## Calculated density, formation energy and mean nearest-neighbour distance for crystals of space group P4_2/mnm

We calculated the density, formation energy and mean nearest-neighbour distance of 10 crystals of space group P4_2/mnm with MACE-MPA-0, using MACE. The results are listed below.

| crystal | density (g/cm³) | formation energy (eV/atom) | mean nearest-neighbour distance (Å) |
|---|---|---|---|
| Ta2Al | 12.540 | -0.247 | 2.6652 |
| BiO2 | 8.391 | -1.164 | 2.2487 |
| Ta2ZnO6 | 8.121 | -2.708 | 2.0099 |
| NbNi4P2 | 7.777 | -0.631 | 2.2739 |
| TcO2 | 6.677 | -1.557 | 1.9448 |
| GaN | 5.725 | -0.485 | 1.9336 |
| Na3PtO2 | 4.899 | -1.108 | 2.1593 |
| MgNb2O6 | 4.743 | -2.780 | 2.0160 |
| SiO2 | 4.095 | -2.776 | 1.7791 |
| Be3B2O6 | 3.108 | -2.493 | 1.5476 |

Ta2Al has the highest density in the table, 12.540 g/cm³, and Be3B2O6 has the lowest density, 3.108 g/cm³. Crystals with a higher density mostly have a larger mean nearest-neighbour distance as well. Ta2ZnO6 and Na3PtO2 run counter to this tendency. The density of Ta2ZnO6 (8.121 g/cm³) exceeds that of Na3PtO2 (4.899 g/cm³), whereas the mean nearest-neighbour distance of Ta2ZnO6 (2.0099 Å) is smaller than that of Na3PtO2 (2.1593 Å). The 7 crystals that contain oxygen have a mean density of 5.719 g/cm³, the others a mean of 8.681 g/cm³.